### Computed volume per atom, minimum optical phonon frequency, formation energy and maximum zone-centre phonon frequency without LO shift for a set of crystals that contain germanium

The following data cover 10 crystals that contain germanium. For each crystal they give the volume per atom, minimum optical phonon frequency, formation energy and maximum zone-centre phonon frequency without LO shift, calculated with optB88-vdW in CP2K 2026.2.

```
crystal,structure,volume per atom (Å³),min. optical phonon at Γ (cm⁻¹),formation energy (eV/atom),"max. phonon at Γ, no LO shift (cm⁻¹)"
Ge3Sb4,Fd-3m,30.7,-45,0.3247,166.5
GeSnTeSe,R3m,29.7,57,-0.3000,167.9
Si11Ge,Pmm2,20.7,95,0.0112,502.0
ZnGeN2,R3m,12.1,128,-0.1056,719.4
ZrGeN2,R-3m,13.3,-148,-0.7678,543.9
GeS,Pnma,22.1,42,-0.4880,311.4
GePb2C,P-4m2,26.4,49,0.9979,397.0
GeSb2Se4,I-4m2,27.7,-134,-0.1343,130.7
Si2Ge3Sn,Imm2,24.5,63,0.0619,379.8
Sc2GeTe4,I-4m2,29.7,-56,-0.9317,211.8
```

Of the crystals listed, Ge3Sb4 has the largest volume per atom, at 30.7 Å³. The smallest volume per atom belongs to ZnGeN2, at 12.1 Å³. In most cases, a larger volume per atom goes with a lower maximum zone-centre phonon frequency without LO shift. The trend does not hold for GePb2C relative to GeS. The volume per atom is larger for GePb2C (26.4 Å³) than for GeS (22.1 Å³). The maximum zone-centre phonon frequency without LO shift of GePb2C (397.0 cm⁻¹) is nonetheless higher than that of GeS (311.4 cm⁻¹). In the table, a negative phonon frequency denotes an imaginary frequency. Such a frequency shows that the structure is not stable in this form.